Density, mean nearest-neighbour distance and formation energy for a set of crystals that contain gallium

Values of density, mean nearest-neighbour distance and formation energy were computed with HSE06 in the unnamed plane-wave code for 13 crystals that contain gallium. They are listed below. The mean atomic mass is not a result of the calculations. It follows directly from the chemical formula.

| crystal | structure | density (g/cm³) | mean nearest-neighbour distance (Å) | mean atomic mass (u) | formation energy (eV/atom) |
|---|---|---|---|---|---|
| Ga2In2Bi3As | Pmm2 | 6.824 | 2.7172 | 134 | -0.09 |
| NbGaN2 | P3m1 | 6.393 | 1.9819 | 48 | -0.43 |
| AlGa2Cd3Bi3Te3 | Cm | 6.231 | 2.7392 | 126 | -0.30 |
| GaN | P4_2/mnm | 5.843 | 1.9168 | 42 | -0.51 |
| Ga6As5N | P31m | 5.451 | 2.2445 | 67 | -0.38 |
| Ga3BAs3N | Cm | 5.422 | 2.0389 | 57 | -0.11 |
| AlGa3GeSb2Te | Cm | 5.048 | 2.5400 | 85 | -0.25 |
| GaInAg2S4 | I-4 | 4.715 | 2.3860 | 66 | -0.60 |
| GaAlN2 | Cmmm | 4.564 | 1.8892 | 31 | -0.99 |
| Al5Ga3As4N4 | Cm | 4.361 | 1.9633 | 44 | -0.25 |
| Al3GaP2N2 | I4/mmm | 3.971 | 2.2901 | 30 | -0.05 |
| Na2GaInS4 | I-4 | 2.983 | 2.4312 | 45 | -1.04 |
| LiGaS2 | I-42d | 2.917 | 2.3216 | 35 | -1.16 |

A larger mean nearest-neighbour distance usually goes together with a higher mean atomic mass in this table. The trend is broken by Al3GaP2N2 and Al5Ga3As4N4. With 2.2901 Å, Al3GaP2N2 has a larger mean nearest-neighbour distance than Al5Ga3As4N4 with 1.9633 Å, but the mean atomic mass of Al3GaP2N2 (30 u) is lower than that of Al5Ga3As4N4 (44 u). Of all crystals in the table, AlGa2Cd3Bi3Te3 has the largest mean nearest-neighbour distance, at 2.7392 Å. GaAlN2 has the smallest, at 1.8892 Å.

These results do not indicate whether every listed crystal can be made. Some of the crystals exist only on paper.